### Computed band gap and volume per atom of crystals of space group Pmmm that contain oxygen

We calculated band gap and volume per atom for 7 crystals of space group Pmmm that contain oxygen. The runs used PBE in VASP. Results are in the table. The calculations do not give the mean atomic mass. The formula fixes it. As a rule, PBE slightly overestimates volumes, so it slightly underestimates densities.

```
crystal,mean atomic mass (u),band gap (eV),volume per atom (Å³)
TiGe3O8,32.81,1.16,10.02
HfGe3O8,43.70,1.04,10.59
ZrGe3O8,36.43,0.91,10.70
GeSnO4,42.56,0.41,11.26
SiGePb2O8,53.59,0.00,11.67
TaV3O8,38.48,0.00,10.66
HfIr2WO8,72.90,0.00,11.62
```

TiGe3O8 1.16 eV, ZrGe3O8 0.91 eV, HfGe3O8 1.04 eV: one element steps down its group, but the band gap is not monotonic. Sorting by band gap roughly reverses the order by volume per atom. A larger band gap mostly means a smaller volume per atom. An exception: GeSnO4 has a larger band gap than TaV3O8 (0.41 eV, 0.00 eV), but a larger volume per atom (11.26 Å³, 10.66 Å³).